Table of minimum direct gaps: crystals of space group C2/m that contain oxygen

For 8 crystals of space group C2/m that contain oxygen, Quantum ESPRESSO calculations at the PBE level give the minimum direct gaps shown below. The geometries come from an earlier relaxation with PBEsol. Mean atomic masses are fixed by the formulas and need no calculation.

```
crystal	minimum direct gap (eV)	mean atomic mass (u)
LaTaSn2O6	1.996	65.3
LiZr2SbO6	2.402	40.7
LiZr2BiO6	2.760	49.4
LaY5Ta2O14	3.675	53.2
Zr3Hf2O10	3.698	52.7
NbInO4	3.854	45.3
NbGaO4	3.881	37.8
NbAlO4	3.882	30.6
```

The largest minimum direct gap belongs to NbAlO4 (3.882 eV), the smallest to LaTaSn2O6 (1.996 eV). A larger minimum direct gap tends to go with a lower mean atomic mass. Against this tendency, the minimum direct gap of Zr3Hf2O10 exceeds that of LiZr2SbO6 (3.698 eV against 2.402 eV), while its mean atomic mass is higher: 52.7 u against 40.7 u. In the series NbAlO4 3.882 eV, NbGaO4 3.881 eV, NbInO4 3.854 eV, one element moves down its group and the minimum direct gap falls at each step.